# Outward shift of the neighbours, maximum shift of a host atom and maximum gap near the Fermi level for a set of arsenic vacancies

Below are 16 arsenic vacancies. Their outward shift of the neighbours, maximum shift of a host atom and maximum gap near the Fermi level come from r2SCAN calculations run in the unnamed code.

| crystal | crystal structure | defect | mean outward shift of neighbours (Å) | max. shift of a host atom (Å) | max. gap near the Fermi level (eV) |
|---|---|---|---|---|---|
| RuAs2 | Pnnm | As vacancy, cell of 23 atoms | 0.17 | 0.298 | 0.248 |
| BeSnAs2 | I-42d | As vacancy, cell of 31 atoms | 0.48 | 0.482 | 0.328 |
| GaInAsP | Pmm2 | As vacancy, cell of 31 atoms | −0.18 | 0.537 | 0.336 |
| Cd2Sn2AsP3 | C2 | As vacancy, cell of 31 atoms | 0.00 | 0.367 | 0.368 |
| Al3SbAs2 | I-4m2 | As vacancy, cell of 53 atoms | −0.16 | 0.274 | 0.507 |
| K2GeAs2 | Ibam | As vacancy, cell of 29 atoms | −0.10 | 0.312 | 0.512 |
| OsAs2 | Pnnm | As vacancy, cell of 23 atoms | 0.17 | 0.277 | 0.519 |
| AlIn5As6 | Cm | As vacancy (site 3 of 6), cell of 35 atoms | −0.12 | 0.941 | 0.534 |
| In7As6P | R3 | As vacancy (site 2 of 2), cell of 27 atoms | −0.22 | 0.715 | 0.572 |
| Ga3InAs4 | P-43m | As vacancy, cell of 31 atoms | −0.24 | 0.933 | 0.574 |
| GaIn2As3 | Imm2 | As vacancy (next to 1 Ga and 3 In), cell of 29 atoms | −0.23 | 0.577 | 0.581 |
| Tl3AsSe3 | R3m | As vacancy, cell of 27 atoms | −0.72 | 2.093 | 0.768 |
| BaZnAsF | P4/nmm | As vacancy, cell of 31 atoms | −0.15 | 0.154 | 0.845 |
| Ga2AsP | Cm | As vacancy (site 1 of 2), cell of 31 atoms | −0.19 | 0.568 | 0.933 |
| In4AsP3 | P-43m | As vacancy, cell of 31 atoms | −0.27 | 0.270 | 0.938 |
| Ga3AsN2 | Cmc2_1 | As vacancy, cell of 35 atoms | −0.18 | 0.482 | 1.386 |

The largest maximum gap near the Fermi level in the set belongs to the As vacancy in Ga3AsN2 at 1.386 eV, the smallest to the As vacancy in RuAs2 at 0.248 eV. As a tendency, the crystals with the larger maximum gaps near the Fermi level are those with the smaller outward shifts of the neighbours, with some exceptions. The As vacancy in Ga3AsN2 and the As vacancy in Ga3InAs4 go the other way. Although the maximum gap near the Fermi level of the As vacancy in Ga3AsN2 is larger (1.386 eV versus 0.574 eV), its outward shift of the neighbours of −0.18 Å is larger than the −0.24 Å found for the As vacancy in Ga3InAs4. A further case is the As vacancy in OsAs2 compared with the As vacancy in GaInAsP. Although the As vacancy in OsAs2 has the larger maximum gap near the Fermi level of the two, at 0.519 eV against 0.336 eV, it shows the larger outward shift of the neighbours, 0.17 Å against −0.18 Å.